### Crystals that contain gallium: band gap, effective hole mass and effective electron mass

Below are the band gap, effective hole mass and effective electron mass of 9 crystals that contain gallium. All values were calculated with mBJ using VASP. All geometries come from an earlier relaxation with PBE.

| crystal | structure | band gap (eV) | hole mass (mₑ) | electron mass (mₑ) |
|---|---|---|---|---|
| AlGa2SbP2 | P3m1 | 0.477 | 0.3 | 0.1 |
| Al2GaIn2N5 | Cm | 2.042 | 1.1 | 0.2 |
| AlGa4InN6 | P3m1 | 1.954 | 0.8 | 0.3 |
| AlGaIn2O6 | R3 | 3.808 | 2.2 | 0.3 |
| Al5GaN6 | P31m | 4.769 | 0.8 | 0.3 |
| Sc2AlGaN4 | P4/mmm | 1.501 | 0.4 | 0.3 |
| AlGaO3 | Cm | 5.032 | 4.1 | 0.4 |
| LiMg6GaO8 | P4/mmm | 4.205 | 1.8 | 0.5 |
| CsGaTeSe | Fmmm | 2.000 | 0.7 | 0.6 |

AlGaO3 comes out on top for band gap with 5.032 eV, while AlGa2SbP2 sits at the bottom with 0.477 eV. Where the effective hole mass is larger, the band gap is usually larger too. The trend does not hold for AlGaIn2O6 compared with Al5GaN6. With 2.2 mₑ against 0.8 mₑ, AlGaIn2O6 has the larger effective hole mass, but its band gap of 3.808 eV is smaller than that of Al5GaN6, which is 4.769 eV. Averaged over the 3 crystals that contain oxygen, the band gap is 4.348 eV. The other crystals average 2.124 eV.